The following 15 crystals that contain oxygen are listed with their band gap and formation energy, as calculated in VASP 6.6.1 with r2SCAN. Mean atomic mass: from the formula, not from the calculations.

| crystal | band gap (eV) | formation energy (eV/atom) | mean atomic mass (u) |
|---|---|---|---|
| Ca3P2O8 (R-3m) | 6.3 | -3.1708 | 24 |
| MgTiO3 (R3c) | 3.8 | -3.2720 | 24 |
| LiYTi2O6 (Pmn2_1) | 3.3 | -3.3894 | 29 |
| MgGeO3 (R-3c) | 3.2 | -2.1797 | 29 |
| Ti2CoO4 (spinel) | 0.0 | -2.6573 | 31 |
| ZrTi2Ge3O9 (P4/mmm) | 1.1 | -2.1414 | 37 |
| ZnCu5O6 (Amm2) | 0.0 | -0.7650 | 40 |
| BaSrTi2O6 (P4/mmm) | 2.2 | -3.4564 | 42 |
| BaTi2SnO6 (P4/mmm) | 1.7 | -2.9090 | 45 |
| SrCaSn2O6 (Fm-3m) | 2.4 | -2.4197 | 46 |
| La2YAlO6 (P-6m2) | 4.0 | -3.5983 | 49 |
| ZrHf2SiO8 (C222) | 4.5 | -3.4973 | 50 |
| LuAsO3 (R-3c) | 0.2 | -2.1512 | 60 |
| ScNbPb2O6 (Pmm2) | 2.7 | -2.5511 | 65 |
| Ag2WO4 (spinel) | 2.0 | -1.3919 | 66 |

In most cases, the larger the band gap, the lower the formation energy. Compare Ag2WO4 and Ti2CoO4: band gap 2.0 eV against 0.0 eV, formation energy -1.3919 eV/atom against -2.6573 eV/atom. Here the larger band gap comes with a formation energy that is higher. MgGeO3 and BaTi2SnO6 form another exception: MgGeO3 has the larger band gap (3.2 eV against 1.7 eV), yet its formation energy is higher (-2.1797 eV/atom against -2.9090 eV/atom). Of the crystals listed, ZnCu5O6 has the highest formation energy and La2YAlO6 the lowest.